# Computed formation energy and linear thermal expansion coefficient at 300 K in crystals with the zinc-blende structure

The table below lists the formation energy and linear thermal expansion coefficient at 300 K of 11 crystals with the zinc-blende structure. I calculated all values with LDA in VASP.

```
crystal  formation energy (eV/atom)  linear thermal expansion at 300 K (×10⁻⁶/K)
ZnTe                        −0.3923                                          7.6
ZnSe                        −0.6625                                          6.7
GaAs                        −0.3191                                          5.8
GaP                         −0.4161                                          4.7
InAs                        −0.2064                                          4.6
InP                         −0.2188                                          4.1
SiGe                         0.0229                                          4.0
BAs                         −0.0310                                          3.8
AlAs                        −0.4676                                          3.7
MgTe                        −0.8400                                          3.6
ZnO                         −1.7169                                          2.6
```

- Of all entries, ZnTe has the largest linear thermal expansion coefficient at 300 K, at 7.6 ×10⁻⁶/K, and ZnO the smallest, at 2.6 ×10⁻⁶/K.
- Sorting the table by formation energy does not bring the linear thermal expansion coefficient at 300 K values into any recognizable order.
- Averaged over the 3 crystals that contain zinc, the linear thermal expansion coefficient at 300 K is 5.6 ×10⁻⁶/K, against 4.3 ×10⁻⁶/K for the rest.